The table below gives the minimum direct gap and effective electron mass of 10 crystals that contain arsenic, calculated with PBE in GPAW.

<table>
<tr><th>crystal</th><th>structure</th><th>minimum direct gap (eV)</th><th>electron mass (mₑ)</th></tr>
<tr><td>Al3As2PO12</td><td>C2</td><td>4.210</td><td>0.65</td></tr>
<tr><td>Na3AsS4</td><td>P-42_1c</td><td>1.493</td><td>0.64</td></tr>
<tr><td>Al4As3P</td><td>I-42m</td><td>1.503</td><td>0.31</td></tr>
<tr><td>Al4AsP3</td><td>Amm2</td><td>1.474</td><td>0.31</td></tr>
<tr><td>Mg3AsP</td><td>Cmme</td><td>0.675</td><td>0.29</td></tr>
<tr><td>Si3As4</td><td>P-43m</td><td>0.565</td><td>0.29</td></tr>
<tr><td>CaMgAsI</td><td>Pmm2</td><td>1.356</td><td>0.21</td></tr>
<tr><td>CsNaGeAs2</td><td>Ima2</td><td>0.868</td><td>0.19</td></tr>
<tr><td>Ga3AsP2</td><td>Cc</td><td>1.004</td><td>0.07</td></tr>
<tr><td>Al3Ga4As7</td><td>Cm</td><td>0.797</td><td>0.05</td></tr>
</table>

If we sort the table by effective electron mass, Al3As2PO12 comes out on top with 0.65 mₑ and Al3Ga4As7 at the bottom with 0.05 mₑ. As a rule, the crystals with a larger effective electron mass also have a larger minimum direct gap, though the rule is not strict. Si3As4 and Ga3AsP2 run against this: Si3As4 has the larger effective electron mass (0.29 mₑ against 0.07 mₑ), yet its minimum direct gap is smaller (0.565 eV against 1.004 eV). Mg3AsP and CsNaGeAs2 form another exception. Mg3AsP has the larger effective electron mass (0.29 mₑ against 0.19 mₑ), yet its minimum direct gap is smaller, with 0.675 eV compared with 0.868 eV for CsNaGeAs2.